Here we look at 19 crystals of three elements. Their densities, as listed below, are results of calculations with PBE+D3, performed in SIESTA. Unlike the other columns, the mean atomic mass does not come from the calculations but from the formula of each crystal.

| crystal | structure | mean atomic mass (u) | density (g/cm³) |
|---|---|---|---|
| H4BrN | P-43m | 16.32 | 2.6 |
| Rb5PI2 | P4/mmm | 89.01 | 2.7 |
| GaAlP2 | P-4m2 | 39.66 | 3.2 |
| RbNaO2 | Pmmn | 35.11 | 3.3 |
| CsClO3 | R3m | 43.27 | 3.7 |
| MgZnO2 | Cmmm | 30.42 | 4.0 |
| Mg3ZnTe4 | P-43m | 81.09 | 4.1 |
| MgZnO2 | R3m | 30.42 | 4.1 |
| Zn3In2S6 | P3m1 | 56.19 | 4.4 |
| Al3InSb4 | P-43m | 85.35 | 4.5 |
| MgZn2O3 | Cm | 33.84 | 4.6 |
| SnSeS | P3m1 | 76.58 | 5.2 |
| La2TeS2 | I4/mmm | 93.91 | 5.2 |
| Ga3InSb4 | Pmm2 | 101.38 | 5.4 |
| In4SbAs3 | P-43m | 100.73 | 5.4 |
| Cd2TeSe | C222 | 107.85 | 5.6 |
| SnPbAs2 | R3m | 118.94 | 5.7 |
| ZnPbTe2 | P3m1 | 131.94 | 5.9 |
| SrAgAs | P6_3/mmc | 90.14 | 6.0 |

The table suggests a connection between mean atomic mass and density. Crystals with a higher mean atomic mass usually show a higher density as well. The trend does not hold for Rb5PI2 and MgZn2O3. Although the mean atomic mass of Rb5PI2 is higher (89.01 u compared with 33.84 u), its density of 2.7 g/cm³ is lower than the 4.6 g/cm³ of MgZn2O3. Rb5PI2 is less dense than MgZn2O3 even though its atoms are heavier. The reason is that they take up more room, with a volume per atom of 53.761 Å³ against 12.159 Å³. Density is the mean atomic mass divided by the volume per atom, so the larger volume more than offsets the heavier atoms. Of the crystals in the table, 3 contain arsenic. Their mean density is 5.7 g/cm³, whereas the remaining crystals have a mean of 4.3 g/cm³. Among these crystals, the density is highest for SrAgAs and lowest for H4BrN, with values of 6.0 g/cm³ and 2.6 g/cm³ respectively.